Below, distance to the site's neighbours and change in volume per atom for 8 point defects in crystals that contain tungsten. All of it was calculated in GPAW at the PBE+D3(BJ) level.

| crystal | crystal structure | defect | mean distance to neighbours (Å) | change in volume (%) |
|---|---|---|---|---|
| WMoSe4 | P-3m1 | 25% Sb | 2.8152 | 2.555 |
| WSeS | P-3m1 | Cl-doped, cell of 24 atoms | 2.4966 | -0.420 |
| WMo3Te4S4 | Pm | 25% P | 2.4154 | -1.907 |
| TaW3S8 | P-6m2 | 4.17% Sb | 2.7909 | 0.945 |
| W2Mo2Se3S5 | P3m1 | 11.1% I | 2.7787 | 0.953 |
| WMoTe2S2 | Pm | 12.5% As | 2.6140 | -0.062 |
| W2Mo2SeS7 | P3m1 | Sb-doped, cell of 48 atoms | 2.7616 | 1.198 |
| WTeS | P-6m2 | Sb-doped, cell of 24 atoms | 2.7713 | -0.834 |

On the whole, the crystals with a larger change in volume per atom are also the ones with a larger distance to the site's neighbours. WMoTe2S2 with 12.5% As breaks this: its change in volume per atom is larger than that of Sb-doped WTeS, -0.062 % against -0.834 %, yet its distance to the site's neighbours is smaller, 2.6140 Å against 2.7713 Å. The largest change in volume per atom belongs to WMoSe4 with 25% Sb, at 2.555 %, and the smallest change in volume per atom to WMo3Te4S4 with 25% P, at -1.907 %. The 3 crystals that contain tellurium have a mean change in volume per atom of -0.934 %. For the others it is 1.046 %.